**Calculated change in volume per atom and distance to the site's neighbours for point defects in crystals that contain arsenic**

The table below lists the change in volume per atom and distance to the site's neighbours of 12 point defects in crystals that contain arsenic, all calculated with PET-OMat-S in UPET 0.3.1.

```
crystal      crystal structure                                                             defect  change in volume (%)  mean distance to neighbours (Å)
GaBAs2                   P-4m2                                                             25% Si                  -0.4                            2.411
Al3In5As4P4                 Cm                                         Sn-doped, cell of 32 atoms                   0.2                            2.619
Ga5In2As2P5                R3m                                                           16.7% Se                   0.5                            2.595
AlGa2As3                  P3m1                                         Zn-doped, cell of 36 atoms                  -0.1                            2.471
Ti4As3                   I-43d                                         Sc-doped, cell of 28 atoms                   1.2                            2.805
In4Sb3As                 P-43m                                         Sn-doped, cell of 32 atoms                   0.5                            2.848
Al4B4Sb5As3               P3m1                                         Se-doped, cell of 48 atoms                   1.4                            2.681
Al5GaAs6                    Cm                                                           6.67% Pb                   2.0                            2.747
RuSbAs                  Pmn2_1  Ge-doped, −1% biaxial strain in the (010) plane, cell of 24 atoms                   0.2                            2.561
AlAs               zinc blende                                                             25% Sn                   8.6                            2.711
GaInAs2                  P-4m2                                         Si-doped, cell of 32 atoms                  -0.1                            2.439
GaMo6As                   Pm-3                                         Sn-doped, cell of 32 atoms                   1.3                            2.830
```

The largest distance to the site's neighbours belongs to Sn-doped In4Sb3As, at 2.848 Å. At the other end sits GaBAs2 with 25% Si, whose distance to the site's neighbours of 2.411 Å is the smallest in the table. Next, compare change in volume per atom and distance to the site's neighbours. In this table, a larger change in volume per atom usually goes along with a larger distance to the site's neighbours. Exceptions do occur, such as AlAs with 25% Sn compared with Sn-doped In4Sb3As. With 8.6 % against 0.5 %, AlAs with 25% Sn has the larger change in volume per atom, but its distance to the site's neighbours (2.711 Å) is smaller than that of Sn-doped In4Sb3As (2.848 Å). A second exception appears when we compare Se-doped Al4B4Sb5As3 with Sc-doped Ti4As3. Of the two, Se-doped Al4B4Sb5As3 has the larger change in volume per atom (1.4 % against 1.2 %), yet its distance to the site's neighbours is smaller than that of Sc-doped Ti4As3 (2.681 Å against 2.805 Å).